Computed Young's modulus, transverse speed of sound, formation energy and longitudinal speed of sound for crystals that contain nitrogen

For 13 crystals that contain nitrogen, the Young's modulus, transverse speed of sound, formation energy and longitudinal speed of sound were calculated with MACE-MPA-0 using MACE, and the results are given in the table.

```
crystal    structure  Young's modulus (GPa)  transverse speed of sound (km/s)  formation energy (eV/atom)  longitudinal speed of sound (km/s)
CuSeCN           R3m                  27.07                             1.654                       0.169                                 4.1
ZrHfTiN3        C2/c                 334.15                             3.836                      -1.752                                 7.0
YSc2AlN4          P1                 268.58                             4.979                      -1.582                                 8.1
Nb3CrN4         C2/m                 231.32                             3.349                      -0.816                                 7.0
CaCd2C3N6       C2/m                  65.16                             2.519                      -0.342                                 5.5
ZrHf2TiN4       C2/m                 343.30                             3.647                      -1.771                                 6.6
Zn3N2         I4/mmm                  90.23                             2.287                       0.233                                 5.3
Y2InN3         P-3m1                 219.01                             3.650                      -1.063                                 6.4
Ge5SnN8          I-4                 205.38                             3.729                       0.030                                 7.0
AlIn2N3        P-3m1                 260.52                             3.757                      -0.141                                 6.8
ZrTi4N5         Immm                 351.31                             4.915                      -1.730                                 8.7
DyYN2         P4/mmm                 287.92                             3.912                      -1.756                                 6.4
ZrRuN2        P4/mmm                 195.88                             2.933                      -0.638                                 6.7
```

Values of the formation energy range from -1.771 eV/atom for ZrHf2TiN4 to 0.233 eV/atom for Zn3N2. In most cases, the Young's modulus is lower where the formation energy is higher. The tendency does not hold for Ge5SnN8 and CaCd2C3N6. With a formation energy of 0.030 eV/atom, Ge5SnN8 exceeds CaCd2C3N6 (-0.342 eV/atom), but its Young's modulus, 205.38 GPa, is higher than that of CaCd2C3N6, 65.16 GPa. A further exception is given by AlIn2N3 and Y2InN3: AlIn2N3 has the higher formation energy (-0.141 eV/atom against -1.063 eV/atom), yet its Young's modulus of 260.52 GPa is higher than that of Y2InN3 (219.01 GPa). For the remaining crystals the mean formation energy is -0.591 eV/atom, whereas for the 3 crystals that contain titanium it is -1.751 eV/atom.

It should be kept in mind that such calculations do not establish whether each of these crystals can be synthesized. Some are known only as computed structures.